The table below lists the band gaps of 7 crystals of space group R-3m that contain carbon, which I calculated with PBE0@PBE in GPAW. All calculations used structures that had previously been relaxed with r2SCAN. The mean atomic mass in the table is not a result of the calculations but follows directly from the chemical formula.

| crystal | mean atomic mass (u) | band gap (eV) |
|---|---|---|
| CaP2C | 28.5 | 1.98 |
| BaMgC2O6 | 28.2 | 6.96 |
| SrAs2C | 62.4 | 1.92 |
| CaCN2 | 20.0 | 5.57 |
| SrCN2 | 31.9 | 5.11 |
| CaAs2C | 50.5 | 1.74 |
| SrP2C | 40.4 | 2.17 |

The mean atomic mass and the band gap mostly move in opposite directions in this table: a higher mean atomic mass usually goes with a smaller band gap. This does not hold for BaMgC2O6 and CaCN2. Although the mean atomic mass of BaMgC2O6 is higher (28.2 u compared with 20.0 u), its band gap of 6.96 eV is larger than the 5.57 eV of CaCN2. A similar mean atomic mass does not imply a similar band gap, as CaP2C and BaMgC2O6 show: their mean atomic masses are 28.5 u and 28.2 u, their band gaps 1.98 eV and 6.96 eV.